**Outward shift of the neighbours and maximum shift of a host atom in a set of germanium vacancies**

This section reports calculated outward shift of the neighbours and maximum shift of a host atom for 15 germanium vacancies. All values come from PBEsol calculations carried out in GPAW.

```
crystal     crystal structure                                                                                 defect  mean outward shift of neighbours (Å)  max. shift of a host atom (Å)
MnAlGe                 P4/nmm                                                           Ge vacancy, cell of 23 atoms                                -0.087                           0.22
Si5Ge                      Pm                                             Ge vacancy (site 2 of 2), cell of 23 atoms                                -0.108                           0.33
ZnGeAs2                 I-42d                                                           Ge vacancy, cell of 31 atoms                                -0.335                           0.33
Si5Ge3                   P3m1                                             Ge vacancy (site 3 of 3), cell of 31 atoms                                -0.136                           0.42
SiGe5                    Imm2     Ge vacancy (next to 4 Ge), +1% biaxial strain in the (001) plane, cell of 29 atoms                                -0.341                           0.42
SiGe                    P-3m1  Ge vacancy (next to 4 Ge), −1.2% biaxial strain in the (0001) plane, cell of 31 atoms                                -0.330                           0.43
SiGe7                    C2/m                                             Ge vacancy (site 4 of 5), cell of 31 atoms                                -0.379                           0.45
Ge                   P6_3/mmc                 Ge vacancy, +1.2% biaxial strain in the (0001) plane, cell of 35 atoms                                -0.314                           0.47
GeSn                 wurtzite                                                           Ge vacancy, cell of 35 atoms                                -0.421                           0.47
Si3Ge7                   Imm2                                             Ge vacancy (site 4 of 4), cell of 29 atoms                                -0.445                           0.50
Si2GeC                   P3m1                                                           Ge vacancy, cell of 35 atoms                                -0.400                           0.53
SiGe3                    C2/m                                   Ge vacancy (next to 3 Ge and 1 Si), cell of 31 atoms                                -0.394                           0.56
SiGe15                   P3m1                                            Ge vacancy (site 9 of 15), cell of 47 atoms                                -0.472                           0.59
Si5Ge2SnC4                 Cm                                            Ge vacancy (next to 4 Si), cell of 23 atoms                                -0.292                           0.77
Si7Ge5                     Cm                                             Ge vacancy (site 5 of 5), cell of 35 atoms                                -0.607                           2.04
```

- The maximum shift of a host atom and the outward shift of the neighbours broadly move in opposite directions: entries whose maximum shift of a host atom is larger mostly have an outward shift of the neighbours that is smaller.
- One departure from the trend involves the Ge vacancy in Si5Ge2SnC4 and the Ge vacancy in GeSn. The maximum shift of a host atom is 0.77 Å for the Ge vacancy in Si5Ge2SnC4 and 0.47 Å for the Ge vacancy in GeSn, whereas the outward shift of the neighbours is -0.292 Å and -0.421 Å respectively, so the outward shift of the neighbours of the Ge vacancy in Si5Ge2SnC4 is larger despite its larger maximum shift of a host atom.
- The Ge vacancy in Ge and the Ge vacancy in SiGe5 also run against the tendency, in that the larger maximum shift of a host atom belongs to the Ge vacancy in Ge (0.47 Å, against 0.42 Å for the Ge vacancy in SiGe5), while the outward shift of the neighbours of the Ge vacancy in Ge, -0.314 Å, is larger than the -0.341 Å found for the Ge vacancy in SiGe5.